Let's look at 11 crystals of two elements. We use VASP 6.6.1 with PBE to calculate their densities, and the table sums them up. We work out the mean atomic mass from the formula, so it isn't a result of the calculations.

| crystal | structure | density (g/cm³) | mean atomic mass (u) |
|---|---|---|---|
| CO2 | P4/nmm | 2.2 | 14.7 |
| MgO | P3m1 | 2.8 | 20.2 |
| K3H | P6_3/mmc | 1.0 | 29.6 |
| NbH | zinc blende | 7.1 | 47.0 |
| MoS2 | C2/c | 4.1 | 53.4 |
| Be4Sb3 | Im-3m | 5.0 | 57.3 |
| SnP2 | Imma | 5.0 | 60.2 |
| NaZr3 | Cu3Au type | 5.3 | 74.2 |
| SbP | rock salt | 5.7 | 76.4 |
| Ta4H3 | P4/mmm | 9.2 | 103.8 |
| GdSn | CsCl type | 8.2 | 138.0 |

Density and mean atomic mass tend to move together here: a higher density usually comes with a higher mean atomic mass. Take NbH and SnP2. The density of NbH is higher, 7.1 g/cm³ against 5.0 g/cm³, but its mean atomic mass, 47.0 u, is lower than that of SnP2, 60.2 u. More room per atom explains it. SnP2 has 20.1 Å³ per atom and NbH has 11.0 Å³. With density equal to mean atomic mass over volume per atom, that is enough to make SnP2 less dense, even though its atoms are heavier. If we scan the density column, Ta4H3 comes out on top and K3H ends up at the bottom.

Volumes from PBE are usually slightly larger than the measured ones, so the densities end up slightly low.